The following table reports calculated values of the minimum direct gaps for 11 crystals that contain silicon, obtained at the B3LYP level in VASP. The crystal structures used here had previously been relaxed with PBE. Only the mean atomic mass is independent of the calculations, being determined by the formula alone.

```
crystal             minimum direct gap (eV)  mean atomic mass (u)
CsRbSiF6 (F-43m)                      9.251                 40.05
SiO2 (P3_221)                         8.081                 20.03
ZrSiO4 (F-43m)                        6.648                 30.55
Sc2Si2O7 (C2/m)                       6.645                 23.46
HfSiO4 (F-43m)                        6.557                 45.10
In2Si2O7 (C2/m)                       4.762                 36.16
Si4SnC5 (P3m1)                        3.821                 29.11
SiSnC2 (P6_3mc)                       3.497                 42.70
AlCuSiSe4 (I-4)                       3.148                 62.07
SiGe (zinc blende)                    2.384                 50.36
SiGeSn (Cm)                           0.895                 73.14
```

On the whole, the minimum direct gap and the mean atomic mass move in opposite directions: where the minimum direct gap is larger, the mean atomic mass is usually lower. A counterexample is provided by CsRbSiF6, whose minimum direct gap is larger than that of Sc2Si2O7 (9.251 eV against 6.645 eV) while its mean atomic mass is higher (40.05 u against 23.46 u). A further exception is found in HfSiO4 and Si4SnC5: HfSiO4 has the larger minimum direct gap (6.557 eV against 3.821 eV), yet its mean atomic mass of 45.10 u is higher than the 29.11 u of Si4SnC5. Sc2Si2O7 and HfSiO4 have nearly the same minimum direct gap, 6.645 eV and 6.557 eV, but clearly different mean atomic masses, 23.46 u and 45.10 u.